Computed maximum gap near the Fermi level, distance to the site's neighbours, change in volume per atom and maximum atomic spin moment of point defects in crystals that contain oxygen

For 8 point defects in crystals that contain oxygen we compute the maximum gap near the Fermi level, distance to the site's neighbours, change in volume per atom and maximum atomic spin moment with PBE0 in the unnamed plane-wave code. The table gives the values.

| crystal | crystal structure | defect | max. gap near the Fermi level (eV) | mean distance to neighbours (Å) | change in volume (%) | max. spin moment of an atom (μB) |
|---|---|---|---|---|---|---|
| CaTa4O11 | P6_322 | Zr-doped, cell of 32 atoms | 2.94 | 2.08 | 2.263 | 0.4 |
| CaTiGeO5 | C2/c | Ga-doped, cell of 32 atoms | 3.57 | 1.83 | 1.278 | 0.4 |
| SrTiO3 | I4/mcm | Mo-doped, cell of 40 atoms | 1.73 | 2.00 | 0.991 | 1.1 |
| Cu2GeO4 | I4_1/amd | Si-doped, cell of 28 atoms | 3.99 | 1.65 | -0.826 | 0.8 |
| LiC2O2 | C2/m | P-doped, cell of 50 atoms | 2.64 | 1.51 | 3.544 | 0.1 |
| In2O3 | R-3c | 3.57% Au | 2.36 | 2.21 | 0.074 | 1.0 |
| SrRuTeO6 | P312 | N-doped, cell of 27 atoms | 2.51 | 1.91 | 0.457 | 1.3 |
| Ca2SiO4 | I4/mmm | H-doped, cell of 35 atoms | 4.86 | 1.84 | 1.065 | 0.1 |

In most cases a larger change in volume per atom comes with a smaller maximum atomic spin moment. A comparison of Zr-doped CaTa4O11 and H-doped Ca2SiO4 runs against this tendency. Zr-doped CaTa4O11 has the larger change in volume per atom of the two (2.263 % against 1.065 %), while its maximum atomic spin moment (0.4 μB) is larger than that of H-doped Ca2SiO4 (0.1 μB). For the 3 crystals that contain calcium, the mean maximum atomic spin moment is 0.3 μB, compared with 0.9 μB for the rest.